We calculated the density and mean nearest-neighbour distance of 13 crystals that contain scandium with AM05, using SIESTA 5.4.2. The results are given in the table. Mean atomic masses are taken from the formulas, not from the calculations.

| crystal | structure | density (g/cm³) | mean atomic mass (u) | mean nearest-neighbour distance (Å) |
|---|---|---|---|---|
| CuScO2 | P4/mmm | 5.6 | 35.12 | 2.031 |
| ScInN2 | C2/m | 6.5 | 46.95 | 2.260 |
| ScAlN2 | R-3m | 4.2 | 24.99 | 2.115 |
| NaSc2HgTe4 | P4/mmm | 6.3 | 102.99 | 2.985 |
| Sc3InN4 | P-43m | 4.3 | 38.21 | 2.107 |
| ScNi2 | cubic Laves | 6.9 | 54.11 | 2.542 |
| ScIn2Cu3O6 | C2/m | 5.7 | 46.77 | 1.917 |
| Li2ScRhO4 | P-3m1 | 3.9 | 28.22 | 1.861 |
| ScBN2 | P3m1 | 3.5 | 20.95 | 1.693 |
| NaSc2AgTe4 | P4/mmm | 5.8 | 91.40 | 2.947 |
| ScAgTeS | Pmm2 | 5.7 | 78.12 | 2.569 |
| ScHfRu2 | P4/mmm | 10.9 | 106.40 | 2.755 |
| Sc2Tl | P6_3/mmc | 7.2 | 98.10 | 2.971 |

- Crystals with a higher mean atomic mass mostly have a higher density as well.
- The tendency does not hold for NaSc2HgTe4 and ScNi2. Although the mean atomic mass of NaSc2HgTe4 is higher (102.99 u against 54.11 u), its density is lower (6.3 g/cm³ against 6.9 g/cm³).
- The atoms of NaSc2HgTe4 occupy more space than those of ScNi2 (27.0 Å³ and 13.1 Å³). This explains why NaSc2HgTe4 is the less dense crystal even though its atoms are heavier.
- NaSc2AgTe4 and ScInN2 likewise depart from the trend. Of the two, NaSc2AgTe4 has the higher mean atomic mass (91.40 u and 46.95 u). The density of NaSc2AgTe4 (5.8 g/cm³) is nonetheless lower than that of ScInN2 (6.5 g/cm³).
- Although NaSc2AgTe4 has the heavier atoms, its density is lower than that of ScInN2. This follows from its larger volume per atom, 26.0 Å³ against 12.0 Å³.
- Crystals that contain nitrogen (4 of them) have a mean density of 4.6 g/cm³, compared with 6.4 g/cm³ for the others.